# The formation energy and maximum zone-centre phonon frequency without LO shift of crystals of two elements as calculated

Calculations with RPBE in SIESTA supply the formation energy and maximum zone-centre phonon frequency without LO shift of 8 crystals of two elements, and the table collects the results.

```
crystal	formation energy (eV/atom)	max. phonon at Γ, no LO shift (cm⁻¹)
LiHf2 (I4/mmm)	0.1476	387
WMo (CsCl type)	-0.0120	178
TaMo7 (C2/m)	-0.0646	255
NbP (I4_1md)	-0.9987	379
NbN (rock salt)	-1.0036	355
AlN (rock salt)	-1.2561	441
BN (wurtzite)	-1.2851	1115
AlN (wurtzite)	-1.4122	710
```

On the whole, the maximum zone-centre phonon frequency without LO shift and the formation energy move in opposite directions: where the maximum zone-centre phonon frequency without LO shift is higher, the formation energy is mostly lower, with some exceptions. A counterexample is provided by LiHf2, whose maximum zone-centre phonon frequency without LO shift of 387 cm⁻¹ is higher than the 255 cm⁻¹ of TaMo7, while its formation energy (0.1476 eV/atom) is nevertheless higher than the -0.0646 eV/atom of TaMo7. The 4 crystals that contain nitrogen have a mean formation energy of -1.2392 eV/atom, compared with -0.2319 eV/atom for the remaining ones.